## Table of volume per atom and density for crystals that contain magnesium

For 9 crystals that contain magnesium, the volume per atom and density were calculated with PET-OMAD-S+D3(BJ), using UPET 0.3.1, and are given in the following table. The mean atomic mass is determined by the formula alone and requires no calculation.

| crystal | mean atomic mass (u) | volume per atom (Å³) | density (g/cm³) |
|---|---|---|---|
| MgZnCd2Te4 (P-42m) | 103.1 | 31.2 | 5.50 |
| SrMg2Bi2 (P-3m1) | 110.8 | 29.7 | 6.20 |
| Mg2BrCl3 (P-6m2) | 39.1 | 25.6 | 2.54 |
| MgZnCd2Se4 (Amm2) | 78.8 | 25.3 | 5.18 |
| Mg6Cd2Se3S5 (P3m1) | 48.0 | 23.6 | 3.38 |
| Mg3CdS4 (Amm2) | 39.2 | 23.3 | 2.79 |
| MgCd4O5 (Cm) | 55.4 | 14.9 | 6.17 |
| MgZnO2 (Cm) | 30.4 | 11.6 | 4.35 |
| Mg2SnO4 (spinel) | 33.0 | 11.1 | 4.95 |

With respect to the volume per atom, the extremes are MgZnCd2Te4 at 31.2 Å³ and Mg2SnO4 at 11.1 Å³. The mean atomic mass and the volume per atom tend to rise together across the table.

Of MgCd4O5 and Mg2BrCl3, it is MgCd4O5 that has the higher mean atomic mass (55.4 u, against 39.1 u for Mg2BrCl3). Its volume per atom, however, is smaller: 14.9 Å³ against 25.6 Å³. A mean volume per atom of 12.5 Å³ is found for the 3 crystals that contain oxygen, and one of 26.4 Å³ for the rest. The calculations do not show which of these crystals can actually be prepared. Some have been described only theoretically.